Defect formation energy, density of states near the Fermi level and maximum shift of a host atom of point defects in crystals that contain molybdenum

The values in the table were obtained from PBE calculations in VASP and cover the defect formation energy, density of states near the Fermi level and maximum shift of a host atom of 13 point defects in crystals that contain molybdenum.

```
crystal    crystal structure                                                                      defect  defect formation energy (eV)  DOS within 0.4 eV of the Fermi level (states/eV per atom)  max. shift of a host atom (Å)
TiMoN                   P31m                                           Mo interstitial, cell of 28 atoms                         7.286                                                      0.552                            2.0
MoSiGe                  I4mm                                            C interstitial, cell of 28 atoms                         3.749                                                      0.238                            0.2
NbWMoSi6                Imm2             Si vacancy (next to 2 Mo, 2 Nb, 5 Si and 1 W), cell of 26 atoms                         2.950                                                      0.396                            0.1
TiMoN2                 P-6m2                                            O interstitial, cell of 37 atoms                         2.853                                                      0.345                            0.6
W3MoSi7Ge               Amm2                   Si vacancy (next to 1 Mo, 5 Si and 4 W), cell of 23 atoms                         2.682                                                      0.339                            0.1
TiMoC                   P3m1                                                 C vacancy, cell of 26 atoms                         2.193                                                      0.688                            0.1
VMoN2                  P-3m1                                                 N vacancy, cell of 35 atoms                         2.164                                                      0.488                            0.1
Al5CuWMo              P4/mmm                                                Cu vacancy, cell of 31 atoms                         1.347                                                      0.201                            0.0
MoP                  WC type                                                Mo vacancy, cell of 35 atoms                         0.822                                                      0.416                            0.1
W5MoN6                  Pmm2                                   N vacancy (site 3 of 4), cell of 23 atoms                        -0.035                                                      0.461                            0.1
WMoN2                  P-6m2  Mo-on-W antisite, +1% biaxial strain in the (0001) plane, cell of 36 atoms                        -0.468                                                      0.576                            0.0
TiMoC2                  R-3m                                         Ti-on-Mo antisite, cell of 28 atoms                        -1.823                                                      0.363                            0.0
NbMoN2                 P-6m2                                         Nb-on-Mo antisite, cell of 36 atoms                        -2.408                                                      0.426                            0.0
```

The Mo interstitial in TiMoN gave the highest defect formation energy of all the crystals listed (7.286 eV), and the Nb-on-Mo antisite in NbMoN2 gave the lowest defect formation energy (-2.408 eV). A higher defect formation energy tended to go with a larger maximum shift of a host atom in this set. The tendency did not hold for the Cu vacancy in Al5CuWMo and the N vacancy in W5MoN6. Although the defect formation energy of the Cu vacancy in Al5CuWMo was higher (1.347 eV, compared with -0.035 eV), its maximum shift of a host atom came out smaller (0.0 Å, compared with 0.1 Å).